# Refractive index at 589 nm, shear modulus and bulk modulus of crystals that contain magnesium

Using GPAW at the PBEsol level, we obtained the refractive index at 589 nm, shear modulus and bulk modulus of 8 crystals that contain magnesium, as listed below.

<table>
<tr><th>crystal</th><th>structure</th><th>refractive index at 589 nm</th><th>shear modulus (GPa)</th><th>bulk modulus (GPa)</th></tr>
<tr><td>MgO</td><td>rock salt</td><td>1.8</td><td>126</td><td>159.2</td></tr>
<tr><td>MgSe</td><td>zinc blende</td><td>2.4</td><td>15</td><td>48.0</td></tr>
<tr><td>Mg3ZnSe4</td><td>P-43m</td><td>2.7</td><td>17</td><td>51.7</td></tr>
<tr><td>MgSiP2</td><td>I-42d</td><td>3.7</td><td>32</td><td>75.3</td></tr>
<tr><td>Mg2SiSnAs4</td><td>I-4</td><td>4.3</td><td>24</td><td>56.4</td></tr>
<tr><td>MgSiAs2</td><td>I-42d</td><td>4.5</td><td>27</td><td>62.7</td></tr>
<tr><td>MgPb2SeS2</td><td>I4/mmm</td><td>4.8</td><td>20</td><td>56.6</td></tr>
<tr><td>Mg2Si</td><td>antifluorite</td><td>6.9</td><td>46</td><td>56.5</td></tr>
</table>

At 6.9, the refractive index at 589 nm of Mg2Si is the highest in the table. That of MgO, 1.8, is the lowest. Within this set, the shear modulus shows no evident dependence on the refractive index at 589 nm.